Films with (111) faces and their mean nearest-neighbour distance and surface energy

For 11 films with (111) faces, the mean nearest-neighbour distance and surface energy were calculated with PET-OMAD-S using UPET 0.3.1 and are given below.

| crystal | crystal structure | film | mean nearest-neighbour distance (Å) | surface energy (J/m²) |
|---|---|---|---|---|
| K(111) | bcc | 12.2 Å | 4.3942 | 0.11 |
| Sn(111) | fcc | 13.7 Å | 3.2528 | 0.37 |
| Mg3Sn(111) | Cu3Au type | 10.3 Å | 3.1153 | 0.56 |
| Al3Ag(111) | Cu3Au type | 7.0 Å | 2.8380 | 0.76 |
| Cu2O(111) | Pn-3m | 5.0 Å | 1.8222 | 0.86 |
| Au(111) | fcc | 4.7 Å | 2.8826 | 0.94 |
| Al(111) | fcc | 11.7 Å | 2.8363 | 0.95 |
| Pd(111) | fcc | 11.4 Å | 2.7343 | 1.54 |
| Zr3Al(111) | Cu3Au type | 10.1 Å | 2.9726 | 1.66 |
| Cu3Pt(111) | Cu3Au type | 4.3 Å | 2.5265 | 1.67 |
| Ta3Cu(111) | Cu3Au type | 9.3 Å | 2.7728 | 2.40 |

The mean nearest-neighbour distance ranges from 1.8222 Å for Cu2O(111) to 4.3942 Å for K(111). A general tendency is observed for the mean nearest-neighbour distance to fall as the surface energy rises. An exception is formed by Zr3Al(111) and Cu2O(111): Zr3Al(111) has the higher surface energy (1.66 J/m² against 0.86 J/m²), yet its mean nearest-neighbour distance is larger (2.9726 Å against 1.8222 Å).